# Substitution energy and distance to the site's neighbours of point defects in crystals that contain indium

The table lists the substitution energy and distance to the site's neighbours of 10 point defects in crystals that contain indium, all calculated with PBEsol in the unnamed plane-wave code.

\begin{tabular}{lrrrr}
\hline
crystal & crystal structure & defect & substitution energy (eV) & mean distance to neighbours (Å) \\
\hline
InCuO2 & R-3m & Zn-doped, cell of 28 atoms & 1.1 & 2.1282 \\
InN & wurtzite & Se-doped, cell of 48 atoms & 3.6 & 2.0847 \\
In3Sb2As & Imm2 & Si-doped, +2.25\% biaxial strain in the (001) plane, cell of 30 atoms & 1.1 & 2.6097 \\
AlGa2In2As5 & R3m & Hg-doped, cell of 30 atoms & 1.0 & 2.5818 \\
In2Si2O7 & C2/m & Sb-doped, cell of 55 atoms & 1.4 & 2.2729 \\
RbIn2Au4 & I4/mcm & Cs-doped, cell of 28 atoms & 0.2 & 3.4730 \\
GaInAs2 & R3m & Si-doped, cell of 28 atoms & 1.2 & 2.4332 \\
ScInSi2O7 & C2 & Zn-doped, cell of 44 atoms & 2.8 & 2.1428 \\
ScInCu & P6\_3/mmc & Hf-doped, cell of 36 atoms & 0.5 & 3.0043 \\
InTe & rock salt & Al-doped, cell of 32 atoms & 0.2 & 2.9157 \\
\hline
\end{tabular}

Cs-doped RbIn2Au4 reaches the largest distance to the site's neighbours in the table (3.4730 Å), while Se-doped InN has the smallest (2.0847 Å). In most pairs of crystals, the one with the higher substitution energy has the smaller distance to the site's neighbours. Compare Sb-doped In2Si2O7 and Zn-doped InCuO2: the substitution energy is 1.4 eV for Sb-doped In2Si2O7 and 1.1 eV for Zn-doped InCuO2, while the distance to the site's neighbours is 2.2729 Å and 2.1282 Å. Against the tendency, the distance to the site's neighbours of Sb-doped In2Si2O7 is larger. The mean distance to the site's neighbours is 2.1813 Å for the 3 crystals that contain oxygen and 2.7289 Å for the remaining ones.

Energies below refer to neutral defects, with atoms added or removed by exchange with the pure elements.